# Computed longitudinal speed of sound, shear modulus and formation energy for crystals that contain carbon

Using UPET 0.3.1, the longitudinal speed of sound, shear modulus and formation energy of 16 crystals that contain carbon were calculated with PET-MAD-S 1.6. The results are tabulated below.

```
crystal             longitudinal speed of sound (km/s)  shear modulus (GPa)  formation energy (eV/atom)
Si8GeSn6C (Cm)                                   5.032                34.00                       0.306
Ga2InAg3C3 (P-62m)                               4.968                49.80                       0.555
Nb2C (CdI2 type)                                 6.035                58.55                      -0.614
ZrHfSi2C4 (Cm)                                   6.462                60.15                      -0.193
Mo2SiC (R-3m)                                    6.320                71.71                      -0.094
In2CN (P4/mmm)                                   5.762                82.62                       0.757
VWSi2C4 (P3m1)                                   7.602               101.88                       0.085
Ti4Ru2C3N3 (Pm)                                  7.941               122.64                      -0.807
V6CN5 (P2/m)                                     8.448               123.65                      -1.096
Ta3WC2 (P3m1)                                    5.301               126.31                      -0.556
Nb6SiC2N3 (Amm2)                                 7.419               126.60                      -0.715
Hf5CN4 (C2/m)                                    5.572               146.05                      -1.795
HfTaC2 (C2/m)                                    5.729               156.44                      -0.949
Si4GeC5 (Imm2)                                  10.593               170.72                      -0.202
Hf2Ti3C5 (R-3m)                                  7.454               178.23                      -1.047
Ta2NbCN2 (P-6m2)                                 6.446               180.96                      -1.071
```

- The shear modulus ranges from 34.00 GPa for Si8GeSn6C to 180.96 GPa for Ta2NbCN2.
- Where the formation energy is higher, the shear modulus is usually lower.
- An exception is seen for Si4GeC5 and V6CN5: Si4GeC5 has the higher formation energy of the two (-0.202 eV/atom against -1.096 eV/atom), yet its shear modulus is higher (170.72 GPa against 123.65 GPa).
- Averaged over the 3 crystals that contain tantalum, the shear modulus is 154.57 GPa. The remaining crystals average 102.05 GPa.